Here we look at 10 crystals with the zinc-blende structure. Their lattice parameter a and density were calculated with r2SCAN in VASP and are given in the table. Unlike the other columns, the mean atomic mass is not calculated here but taken from the formula.

```
crystal  mean atomic mass (u)   a (Å)  density (g/cm³)
AgSe                       93  5.9052             6.03
AsTe                      101  6.5856             4.71
NbC                        52  4.8574             6.08
SrO                        52  5.5975             3.92
GeSn                       96  6.1298             5.52
AuI                       162  6.4546             8.00
AgCl                       72  5.9820             4.45
SiSn                       73  6.0152             4.48
HgSe                      140  6.1931             7.82
RuSi                       65  5.2854             5.81
```

The lattice parameter a spans from 4.8574 Å for NbC to 6.5856 Å for AsTe. Crystals with a higher mean atomic mass mostly have a larger lattice parameter a as well. The tendency does not hold everywhere. Compare AgSe and AgCl: the mean atomic mass is 93 u for AgSe and 72 u for AgCl, while the lattice parameter a is 5.9052 Å for AgSe and 5.9820 Å for AgCl, so the lattice parameter a of AgSe is smaller.